# A comparison of ionisation energy, electron affinity and effective hole mass for sheets that contain sulfur

For this report, the ionisation energy, electron affinity and effective hole mass of 7 sheets that contain sulfur were calculated with PBE using GPAW 26.7.0, and the results are collected in the following table. For the structures, I used geometries that had been relaxed earlier with PBE+D3(BJ).

```
crystal           form  ionisation energy (eV)  electron affinity (eV)  hole mass (mₑ)
HfSeS     single layer                    5.73                     5.0             0.2
Hf3Se2S4      2 layers                    5.88                     5.2             0.2
MoS2          4 layers                    5.33                     4.4             0.7
Sn3Se4S2  single layer                    5.83                     5.0             0.8
WS2           2 layers                    5.28                     3.9             0.9
WSeS          2 layers                    4.47                     3.4             0.9
Ga2SeS        2 layers                    5.83                     4.0             3.4
```

In most cases, the crystals with a higher ionisation energy are also the ones whose electron affinity is larger, so the two properties tend to rise together. An example that breaks the trend is Ga2SeS, whose ionisation energy of 5.83 eV is higher than the 5.73 eV of HfSeS, but whose electron affinity of 4.0 eV is smaller than the 5.0 eV of HfSeS.